# Results for crystals of space group P-4m2: mean nearest-neighbour distance and density

Below are mean nearest-neighbour distance and density for 7 crystals of space group P-4m2. These are calculated values, obtained with PBEsol in VASP 6.6.1. The atomic mass column is taken from the formula. It was not calculated.

| crystal | mean nearest-neighbour distance (Å) | density (g/cm³) | mean atomic mass (u) |
|---|---|---|---|
| AlB3N4 | 1.623 | 3.471 | 14.4 |
| Cu2SO | 2.036 | 5.342 | 43.8 |
| Si5Ge6Sn | 2.433 | 4.262 | 57.9 |
| La2FeCoSi2 | 2.538 | 6.515 | 74.8 |
| MgZn2Te3 | 2.671 | 5.017 | 89.6 |
| ZnSnTe2 | 2.756 | 5.192 | 109.8 |
| Ni3Pt3Sb2 | 2.697 | 14.332 | 125.6 |

The mean nearest-neighbour distance ranges from 1.623 Å for AlB3N4 to 2.756 Å for ZnSnTe2. The mean nearest-neighbour distance and the mean atomic mass tend to increase together in this table. The tendency does not hold for ZnSnTe2 and Ni3Pt3Sb2. Here ZnSnTe2 has the larger mean nearest-neighbour distance, 2.756 Å against 2.697 Å, but a lower mean atomic mass, 109.8 u against 125.6 u.